**Results for crystals that contain ruthenium: density and mean nearest-neighbour distance**

The density and mean nearest-neighbour distance of 18 crystals that contain ruthenium are listed below. They were computed with Quantum ESPRESSO 7.5, using PBEsol. The column with the mean atomic mass is not a computed result. It is derived from the formula.

\begin{tabular}{lrrr}
\hline
crystal & density (g/cm³) & mean nearest-neighbour distance (Å) & mean atomic mass (u) \\
\hline
Tl2Ru (Fddd) & 13.94 & 2.753 & 169.94 \\
Pt5Rh2Ru7 (P3m1) & 16.02 & 2.629 & 134.91 \\
Ta2CuRu (P4/mmm) & 14.57 & 2.691 & 131.63 \\
LaRu2 (cubic Laves) & 10.30 & 2.843 & 113.68 \\
Ti3RuOs2 (P-3m1) & 12.12 & 2.644 & 104.19 \\
TaCoNiRu (F-43m) & 12.64 & 2.574 & 99.91 \\
Ru5Mo3 (R32) & 11.47 & 2.492 & 99.15 \\
LaRu3As2 (P6/mmm) & 9.56 & 2.605 & 98.66 \\
TiRu6Mo (P-6m2) & 11.31 & 2.654 & 93.78 \\
GaRu3 (I4/mmm) & 11.49 & 2.618 & 93.23 \\
RuGe (P2\_13) & 10.25 & 2.446 & 86.85 \\
RuAs2 (Pnnm) & 8.36 & 2.437 & 83.64 \\
NbAlRu2 (Heusler) & 9.32 & 2.651 & 80.51 \\
TiGaRu2 (P4/mmm) & 9.73 & 2.608 & 79.93 \\
Ru3PbO8 (C2/m) & 7.82 & 1.956 & 53.20 \\
Sr2TiRuO6 (I4/m) & 5.92 & 2.092 & 42.02 \\
Al10Cu4Ru (R-3m) & 4.38 & 2.481 & 41.67 \\
RuB2 (Fddd) & 7.76 & 2.017 & 40.90 \\
\hline
\end{tabular}

In most cases, a higher mean atomic mass goes with a higher density. LaRu2 and GaRu3 go against this tendency. The mean atomic mass of LaRu2 is higher, 113.68 u against 93.23 u. Yet its density is lower, 10.30 g/cm³ against 11.49 g/cm³. The lower density of LaRu2 comes from the room its atoms take up. The volume per atom is 18.32 Å³, against 13.47 Å³ for GaRu3. The heavier atoms of LaRu2 do not offset this. At the top of the range in density stands Pt5Rh2Ru7, with 16.02 g/cm³. At the bottom stands Al10Cu4Ru, with 4.38 g/cm³.